### Table of formation energy, lattice parameter a and density: crystals of space group Imma that contain selenium

The table below lists the formation energy, lattice parameter a and density of 6 crystals of space group Imma that contain selenium, calculated at the SevenNet-l3i5 level with SevenNet. The mean atomic mass column comes from the formula alone and involves no calculation.

```
crystal     formation energy (eV/atom)  mean atomic mass (u)   a (Å)  density (g/cm³)
VSbSe4                         -0.3929                 81.43  7.1385              5.3
Sn3PbSeS3                      -0.4381                 92.31  8.3981              5.9
BaZrPb2Se7                     -0.7628                108.70  9.1230              5.6
KTeSeO6                        -0.9248                 37.96  7.0501              4.4
CsTeSeO6                       -0.9281                 48.39  7.1393              5.4
RbTeSeO6                       -0.9303                 43.11  7.0793              4.9
```

A higher density tends to go with a larger lattice parameter a, although not in every case. Compare Sn3PbSeS3 with BaZrPb2Se7: density 5.9 g/cm³ against 5.6 g/cm³, lattice parameter an 8.3981 Å against 9.1230 Å. Here the higher density comes with a smaller lattice parameter a, contrary to the tendency.

BaZrPb2Se7 shows the largest lattice parameter a in the table, at 9.1230 Å, whilst KTeSeO6 shows the smallest, at 7.0501 Å. The 3 crystals that contain tellurium have a mean lattice parameter a of 7.0896 Å, against 8.2199 Å for the remainder.